Summary of maximum atomic spin moment, distance to the site's neighbours and maximum gap near the Fermi level for point defects in crystals that contain silicon

Listed here are 8 point defects in crystals that contain silicon with their maximum atomic spin moment, distance to the site's neighbours and maximum gap near the Fermi level, all calculated at the r2SCAN level using VASP 6.6.1.

```
crystal    crystal structure                      defect  max. spin moment of an atom (μB)  mean distance to neighbours (Å)  max. gap near the Fermi level (eV)
SiC                   P6_3mc  Mn-doped, cell of 32 atoms                              3.06                           1.9649                                0.54
Rb2SiF6                Fm-3m   O-doped, cell of 36 atoms                              0.72                           1.7338                                6.12
SiO2                  rutile                      25% Na                              0.67                           2.1362                                4.10
LaScSi2O7                 C2                     4.76% N                              0.57                           1.7067                                2.58
Si5GeN8                   Cc   B-doped, cell of 28 atoms                              0.35                           1.5971                                4.61
Si2N2O                Cmc2_1   B-doped, cell of 30 atoms                              0.28                           1.5566                                5.33
Si                   diamond   F-doped, cell of 32 atoms                              0.24                           2.5291                                0.27
AlAgSiO4                 I-4  Sn-doped, cell of 35 atoms                              0.22                           2.0530                                1.60
```

The maximum gap near the Fermi level generally runs against the distance to the site's neighbours: where one is larger, the other is usually smaller. One exception is O-doped Rb2SiF6, whose distance to the site's neighbours of 1.7338 Å is larger than the 1.5971 Å of B-doped Si5GeN8, whilst its maximum gap near the Fermi level, 6.12 eV, is larger than 4.61 eV. Although their distances to the site's neighbours are close, at 1.7338 Å for O-doped Rb2SiF6 and 1.7067 Å for LaScSi2O7 with 4.76% N, the maximum gaps near the Fermi level differ clearly: 6.12 eV against 2.58 eV.